The table below lists density and mean nearest-neighbour distance for 18 crystals that contain oxygen, calculated with LAK in VASP 6.6.1. The mean atomic mass column is derived from the formula and was not calculated.

| crystal | structure | mean atomic mass (u) | density (g/cm³) | mean nearest-neighbour distance (Å) |
|---|---|---|---|---|
| InBO3 | R-3c | 34.73 | 5.37 | 1.5430 |
| LiAlO2 | P3m1 | 16.48 | 2.75 | 1.7716 |
| TiO2 | P3_221 | 26.62 | 2.20 | 1.8224 |
| WO3 | P6/mmm | 57.96 | 6.33 | 1.9120 |
| Ag3AsO4 | P-43n | 57.82 | 6.27 | 1.9824 |
| ZnO | wurtzite | 40.69 | 5.48 | 1.9982 |
| MoO2 | rutile | 42.65 | 6.01 | 2.0181 |
| HfO2 | P4_2/nmc | 70.16 | 10.36 | 2.0511 |
| Zr3HfO8 | I-42m | 48.35 | 6.94 | 2.0638 |
| BaSb2O6 | P-31m | 52.98 | 5.51 | 2.0816 |
| Ru2Bi2O7 | Fd-3m | 66.55 | 8.62 | 2.0818 |
| TiBiO3 | cubic perovskite | 60.97 | 7.98 | 2.1592 |
| BaZr2PbO6 | Pmm2 | 62.30 | 6.81 | 2.1968 |
| BaZr2PbO6 | P4/mmm | 62.30 | 6.88 | 2.2804 |
| SbO2 | fluorite | 51.25 | 6.97 | 2.2830 |
| Ca3SeO2 | P-3m1 | 38.53 | 3.62 | 2.5583 |
| PbO | rock salt | 111.60 | 9.87 | 2.6577 |
| Sr3SnO | Pm-3m | 79.51 | 4.70 | 2.8148 |

Mean atomic mass and density tend to rise together: where mean atomic mass is higher, density is usually higher. Sr3SnO and Zr3HfO8 do not fit this pattern. Mean atomic mass is higher for Sr3SnO (79.51 u against 48.35 u), while its density is lower (4.70 g/cm³ against 6.94 g/cm³). Sr3SnO has the heavier atoms, yet it is less dense than Zr3HfO8. The reason is the volume per atom: 28.105 Å³ for Sr3SnO against 11.565 Å³ for Zr3HfO8. At the top of the density range is HfO2 with 10.36 g/cm³. At the bottom is TiO2 with 2.20 g/cm³. The 3 entries that contain lead have an average density of 7.85 g/cm³, compared with 5.94 g/cm³ for all other entries.